**Results for point defects in crystals that contain mercury: outward shift of the neighbours and maximum shift of a host atom**

Calculations with PBE, performed in Quantum ESPRESSO 7.5, provide the outward shift of the neighbours and maximum shift of a host atom of the 10 point defects in crystals that contain mercury tabulated below.

```
crystal       crystal structure                                                                   defect  mean outward shift of neighbours (Å)  max. shift of a host atom (Å)
Hg2SeS                     P3m1  Se vacancy, −0.75% biaxial strain in the (0001) plane, cell of 35 atoms                                  0.52                          0.556
Cs2HgPdI6                I4/mmm                                      Hg-on-Pd antisite, cell of 40 atoms                                  0.24                          0.237
ZnHgS2                     P3m1                        Hg-on-Zn antisite (site 2 of 3), cell of 36 atoms                                  0.18                          0.227
Zn4CdHgTe6                 P3m1                        Zn-on-Te antisite (site 5 of 6), cell of 36 atoms                                  0.00                          1.018
ZnCdHgS3                   P3m1                               Cd vacancy (site 2 of 2), cell of 35 atoms                                 -0.10                          0.153
MgHgS2                      R3m                      S vacancy (next to 1 Hg and 3 Mg), cell of 27 atoms                                 -0.13                          1.393
ZnHgSeS                    P3m1                        Zn-on-Hg antisite (site 4 of 4), cell of 48 atoms                                 -0.18                          0.210
CdHgSeS                    P3m1                                             Cd vacancy, cell of 35 atoms                                 -0.21                          0.215
HgCdTe2                     R3m                                             Cd vacancy, cell of 27 atoms                                 -0.24                          0.298
Cd3Hg3Te4Se2               P3m1                               Hg vacancy (site 3 of 3), cell of 35 atoms                                 -0.29                          0.310
```

Of all crystals listed, the S vacancy in MgHgS2 shows the largest maximum shift of a host atom (1.393 Å). At the other end of the range stands the Cd vacancy in ZnCdHgS3, with 0.153 Å. Knowledge of the maximum shift of a host atom of a crystal in this table gives little indication of its outward shift of the neighbours.